Below are 13 crystals that contain arsenic. For each, the estimated Vickers hardness, bulk modulus and transverse speed of sound were calculated. The calculations used PBEsol in the unnamed plane-wave code.

| crystal | structure | estimated Vickers hardness (GPa) | bulk modulus (GPa) | transverse speed of sound (km/s) |
|---|---|---|---|---|
| In2SbAs | P-4m2 | 3.42 | 48.4 | 2.003 |
| Ga6SbAsP4 | C222 | 6.97 | 75.0 | 3.135 |
| B4AsP3 | R3m | 23.13 | 161.7 | 6.486 |
| InAs | zinc blende | 4.01 | 55.6 | 2.181 |
| In6SbAsP4 | C222 | 4.20 | 59.1 | 2.330 |
| In2SbAs | Pmn2_1 | 3.46 | 48.3 | 2.012 |
| In3AsN2 | I-4m2 | 4.08 | 97.4 | 2.038 |
| Ga3AsN2 | I-4m2 | 8.63 | 127.4 | 3.101 |
| In2SbAs | Pmm2 | 3.45 | 48.2 | 2.010 |
| AlIn2AsP2 | Cm | 5.16 | 68.8 | 2.767 |
| Al6SbAsP4 | C222 | 6.16 | 77.3 | 3.676 |
| AlInSbAs | P3m1 | 3.98 | 54.2 | 2.316 |
| Al3AsN2 | I-4m2 | 7.59 | 135.1 | 3.676 |

Where the bulk modulus is higher, the estimated Vickers hardness is mostly higher too. In3AsN2 is an exception. Its bulk modulus is higher than that of Ga6SbAsP4, 97.4 GPa against 75.0 GPa. Yet its estimated Vickers hardness is lower, 4.08 GPa against 6.97 GPa. In the series Al6SbAsP4 77.3 GPa, Ga6SbAsP4 75.0 GPa, In6SbAsP4 59.1 GPa, one element changes, going down a group. The bulk modulus falls at each step.